**Point defects in crystals that contain molybdenum: computed defect formation energy and maximum atomic spin moment**

The table lists defect formation energy and maximum atomic spin moment for 6 point defects in crystals that contain molybdenum, calculated at the PBE+D3(BJ) level with VASP 6.6.1.

| crystal | crystal structure | defect | defect formation energy (eV) | max. spin moment of an atom (μB) |
|---|---|---|---|---|
| WMoSeS3 | P3m1 | Se-on-Mo antisite (next to 6 S), cell of 36 atoms | 5.86 | 0.028 |
| WMoSe3S | P3m1 | Se-on-W antisite, −2% biaxial strain in the (0001) plane, cell of 24 atoms | 5.71 | 0.037 |
| VMoSe2S2 | P-6m2 | V vacancy, cell of 23 atoms | 5.41 | 0.001 |
| VMoTe2S2 | P3m1 | Te-on-Mo antisite, cell of 24 atoms | 4.21 | 0.644 |
| VMoS4 | P-6m2 | S vacancy (next to 3 Mo), cell of 23 atoms | 3.28 | 0.717 |
| VMoTe3S | P3m1 | Te vacancy (site 2 of 3), cell of 23 atoms | 1.34 | 0.001 |

The defect formation energies span 1.34 eV (the Te vacancy in VMoTe3S) to 5.86 eV (the Se-on-Mo antisite in WMoSeS3). The table gives no sign of a systematic relation between maximum atomic spin moment and defect formation energy. The mean defect formation energy is 5.66 eV for the 3 crystals that contain selenium and 2.94 eV for all others.